Using PBE in VASP 6.6.1, we obtained the substitution energy, maximum gap near the Fermi level and change in volume per atom of 8 mercury-doped crystals. The table shows them.

```
crystal    crystal structure                      defect  substitution energy (eV)  max. gap near the Fermi level (eV)  change in volume (%)
AlGaO3                   R3c  Hg-doped, cell of 40 atoms                      6.27                               2.584                  2.62
Sc3GaN4                 R-3m  Hg-doped, cell of 32 atoms                      4.49                               0.339                  2.76
LiSnCl3                  R3c  Hg-doped, cell of 30 atoms                      3.52                               1.887                  9.72
NaBiO3                   R-3  Hg-doped, cell of 30 atoms                      2.64                               0.386                  1.24
AlP              zinc blende  Hg-doped, cell of 54 atoms                      2.62                               1.401                  0.77
Al4AsP3                 Amm2  Hg-doped, cell of 32 atoms                      2.39                               1.190                  1.26
Al3GaAsP3               Pmm2  Hg-doped, cell of 32 atoms                      2.03                               1.258                  1.26
ZnCd2S3                 P3m1  Hg-doped, cell of 24 atoms                      1.05                               0.997                  0.27
```

- Hg-doped LiSnCl3 has the largest change in volume per atom, 9.72 %. Hg-doped ZnCd2S3 has the smallest change in volume per atom, 0.27 %.
- Change in volume per atom and substitution energy mostly rise together. A larger change in volume per atom usually comes with a higher substitution energy.
- Compare Hg-doped LiSnCl3 with Hg-doped AlGaO3. The change in volume per atom of Hg-doped LiSnCl3 is larger, at 9.72 % against 2.62 %. But its substitution energy is lower, at 3.52 eV against 6.27 eV.
- Hg-doped Al3GaAsP3 and Hg-doped AlP form another counterexample. The change in volume per atom of Hg-doped Al3GaAsP3 is larger (1.26 % against 0.77 %), while its substitution energy is lower (2.03 eV against 2.62 eV).